Calculated net spin moment per atom and volume per atom for crystals of three elements

Here are the net spin moment per atom and volume per atom I got for 14 crystals of three elements. All values were calculated in VASP 6.6.1 with PBE.

| crystal | net moment per atom (μB) | volume per atom (Å³) |
|---|---|---|
| Ni12Sn3Pb (P4/mmm) | 0.00 | 13.1 |
| Sc11Fe3Ir (Fm-3m) | 0.00 | 19.3 |
| Sr3V4In (I4/mcm) | 0.00 | 29.5 |
| Ta3Cr2Ga6 (Pmmn) | 0.07 | 15.3 |
| TiVO4 (Pmc2_1) | 0.17 | 16.5 |
| Zr2MnAs2 (P6_3/mmc) | 0.19 | 17.7 |
| MnCu7Sb4 (Amm2) | 0.27 | 16.8 |
| Ti6Mn6B (Fd-3m) | 0.30 | 13.4 |
| CaCo2Ag3 (P6/mmm) | 0.45 | 18.4 |
| Cr3GeO8 (Pmmm) | 0.50 | 9.7 |
| Y2Mn5Co12 (R-3m) | 0.91 | 12.5 |
| Mn2AlSb (P2_1) | 1.05 | 15.2 |
| Y3Mn6Pb5 (Immm) | 1.11 | 21.4 |
| SmZnSi (P4/nmm) | 2.00 | 21.0 |

The volume per atom did not follow the net spin moment per atom in any clear way here. Of all the crystals in the table, Sr3V4In came out with the largest volume per atom, 29.5 Å³, while Cr3GeO8 came out with the smallest volume per atom, 9.7 Å³. With PBE, volumes tend to come out a little larger than measured, which makes the densities slightly low.